# Computed density, volume per atom and band gap across crystals of space group P-43m

I run r2SCAN calculations in GPAW for 10 crystals of space group P-43m, and the table shows the resulting density, volume per atom and band gap. The mean atomic mass is not a calculated result. It follows from the formula alone.

```
crystal      mean atomic mass (u)  density (g/cm³)  volume per atom (Å³)  band gap (eV)
AlCuF4                       27.8             3.36                  13.7          0.838
Ti4PdPt3Si4                  83.0             8.18                  16.8          1.052
Zn4SeS3                      54.6             4.50                  20.2          2.439
Al3BAs4                      48.9             3.97                  20.5          0.838
Ga4As3P                      66.8             4.98                  22.3          1.262
Nb2Cd3As4                    91.4             6.28                  24.2          0.000
Ta3SiGe4                    107.7             7.39                  24.2          0.000
ZnCd3Se4                     89.8             5.50                  27.1          1.171
Nb2Cd3Sb4                   112.2             6.41                  29.1          0.000
Nb2Cd3Bi4                   151.0             8.00                  31.3          0.000
```

On the whole, the band gap falls as the mean atomic mass rises: where the mean atomic mass is higher, the band gap tends to be smaller. Ga4As3P and AlCuF4 go against this: Ga4As3P has the higher mean atomic mass (66.8 u against 27.8 u), yet its band gap is larger, 1.262 eV against 0.838 eV.